## Films that contain nickel: work function and net spin moment per atom

Calculations with PBE in VASP give the work function and net spin moment per atom of the 8 films that contain nickel shown in the table.

| crystal | crystal structure | film | work function (eV) | net moment per atom (μB) |
|---|---|---|---|---|
| Ni2Cu3Au(001) | – | 13 Å, Ni at the surface | 5.0 | 0.18 |
| NiAu2Pd(110) | P4/mmm | 8.3 Å | 5.2 | 0.19 |
| Ni2Ag3(001) | – | 10 Å, Ni at the surface | 4.6 | 0.21 |
| AlNi2Ru2(001) | – | 7 Å, Ni at the surface | 4.9 | 0.40 |
| NiPd(10-11) | R-3m | 7.0 Å | 4.9 | 0.54 |
| Ni2Pd(11-20) | – | 8 Å, Pd at the surface | 4.8 | 0.59 |
| MnZn2Ni3(110) | – | 12 Å, Mn at the surface | 4.5 | 0.76 |
| Fe2CoNi(100) | I4/mmm | 5.5 Å | 4.6 | 2.02 |

A larger work function mostly goes with a smaller net spin moment per atom in this table. An exception: NiPd(10-11) has a larger work function than Ni2Ag3(001) (4.9 eV and 4.6 eV), but the net spin moment per atom of NiPd(10-11), 0.54 μB, is larger than that of Ni2Ag3(001), 0.21 μB.